Table of density of states near the Fermi level, defect formation energy and maximum shift of a host atom for point defects in crystals that contain nickel

Listed here are density of states near the Fermi level, defect formation energy and maximum shift of a host atom for 8 point defects in crystals that contain nickel. They were obtained from calculations with the unnamed code at the PBE level.

```
crystal	crystal structure	defect	DOS within 0.4 eV of the Fermi level (states/eV per atom)	defect formation energy (eV)	max. shift of a host atom (Å)
MnFeNi	I4mm	Mn vacancy, cell of 53 atoms	1.13	1.412	0.169
CoNiGe2	Pmn2_1	Co vacancy, cell of 31 atoms	0.43	1.024	0.198
NiPt3	Cu3Au type	Ni vacancy, cell of 31 atoms	1.41	0.612	0.022
NiMoP2	P6_3/mmc	P-on-Mo antisite, cell of 32 atoms	0.38	3.593	0.097
NiSb	NiAs type	Sb vacancy, cell of 47 atoms	0.62	1.966	0.105
Ni4Si3Ge	Pm	Si vacancy (next to 6 Ni and 2 Si), cell of 31 atoms	0.33	1.921	0.134
Co2Ni3Si10	R-3m	Co vacancy, cell of 44 atoms	0.24	2.853	0.181
Al5NiPt2Ru2	P4mm	Pt vacancy (next to 8 Al, 5 Pt and 1 Ru), cell of 39 atoms	0.44	1.705	0.098
```

At the upper end of the defect formation energy range is the P-on-Mo antisite in NiMoP2 with 3.593 eV. At the lower end is the Ni vacancy in NiPt3 with 0.612 eV. Crystals with a higher defect formation energy tend to have a lower density of states near the Fermi level, though not in every case. The Sb vacancy in NiSb and the Co vacancy in CoNiGe2 do not follow this tendency. The Sb vacancy in NiSb has the higher defect formation energy (1.966 eV against 1.024 eV), but its density of states near the Fermi level (0.62 states/eV per atom) is higher than that of the Co vacancy in CoNiGe2 (0.43 states/eV per atom).